## Results for crystals that contain oxygen: band gap, density and mean nearest-neighbour distance

For this table we calculated the band gap, density and mean nearest-neighbour distance of 15 crystals that contain oxygen, using optB88-vdW as implemented in VASP.

```
crystal,structure,band gap (eV),density (g/cm³),mean nearest-neighbour distance (Å)
BaZrAl2O6,P4/mmm,1.743,5.9,2.0095
CdHgO2,P4/mmm,0.000,10.1,2.4155
AlGaO3,Imma,1.962,5.2,1.8578
NaLaTi2O6,P4/mmm,1.942,5.0,2.0929
GeO2,P4_12_12,2.924,4.0,1.7918
YAlO3,Pnma,5.686,5.3,1.9829
PbO2,Pbcn,0.000,9.3,2.1670
Li2NbPO6,R3,3.214,4.0,1.8157
SrTiO3,R3c,2.051,5.0,2.0658
GeSnO4,I4_1md,0.823,6.4,1.9302
LaTiO3,cubic perovskite,0.000,6.3,2.1366
Pb2Bi2O7,Fd-3m,1.642,9.4,2.2512
Ga2CdO4,spinel,1.669,6.4,2.0504
Sr2TiSnO6,I4/m,2.852,5.7,2.1087
SnO2,Pbcn,1.044,6.8,2.0576
```

With a band gap of 1.642 eV for Pb2Bi2O7 and 1.669 eV for Ga2CdO4, the two are almost equal in band gap. Their density values, 9.4 g/cm³ and 6.4 g/cm³, are not. On the whole, band gap and density move in opposite directions here: a larger band gap usually comes with a lower density. The trend does not hold for Pb2Bi2O7 and LaTiO3. Pb2Bi2O7 has a larger band gap than LaTiO3 (1.642 eV and 0.000 eV). Its density of 9.4 g/cm³ is still higher than the 6.3 g/cm³ of LaTiO3. The 3 crystals that contain aluminium have a mean band gap of 3.130 eV. The others average 1.513 eV. Not all of these crystals are necessarily makeable, and calculations like these cannot settle that. Some exist only on paper.